For 17 crystals that contain selenium, the minimum direct gaps were calculated with PBE0@PBE, using GPAW 26.7.0, and are collected in the table that follows. The structures on which these results rest had been relaxed with PBE+D3(BJ) beforehand. It should be kept in mind that the mean atomic mass follows from the formula alone and is not a computed result.

| crystal | structure | minimum direct gap (eV) | mean atomic mass (u) |
|---|---|---|---|
| W2TeSe3 | P3m1 | 2.337 | 122.03 |
| Sb2TeSe2 | R-3m | 0.856 | 105.81 |
| Bi2Sb2Se3S3 | Cm | 0.644 | 99.46 |
| AlAuSe2 | Pmn2_1 | 1.690 | 95.47 |
| W4Se3S5 | Pm | 2.347 | 94.38 |
| ZrHf2Se4S2 | Cm | 2.096 | 92.02 |
| ZrSnSe4 | P-3m1 | 2.241 | 87.64 |
| Ga3In9TeSe6S5 | P31m | 1.948 | 83.51 |
| MgIn2Se4 | I-42d | 2.429 | 81.40 |
| Ga2In2Se3S | Cm | 1.864 | 79.76 |
| AlGa2In3Se3S3 | Cm | 2.252 | 70.33 |
| GeSnSe2S2 | Pm | 1.650 | 68.90 |
| Sn2SeS3 | Cm | 2.628 | 68.76 |
| Sn2SeS3 | P-3m1 | 2.634 | 68.76 |
| Ga4Se3S | P3m1 | 2.372 | 68.48 |
| Sn4SeS7 | P3m1 | 2.656 | 64.85 |
| Al3Se2S | Cm | 2.774 | 45.16 |

In most cases, the crystals whose minimum direct gap is larger are those whose mean atomic mass is lower. Consider, as a counterexample, W2TeSe3 and GeSnSe2S2. The minimum direct gap is 2.337 eV for W2TeSe3 and 1.650 eV for GeSnSe2S2, whereas the mean atomic mass is 122.03 u and 68.90 u, so the mean atomic mass of W2TeSe3 is higher despite its larger minimum direct gap. For W2TeSe3 and Ga4Se3S, the minimum direct gaps are nearly equal (2.337 eV, 2.372 eV), whereas the mean atomic masses, 122.03 u and 68.48 u, differ markedly.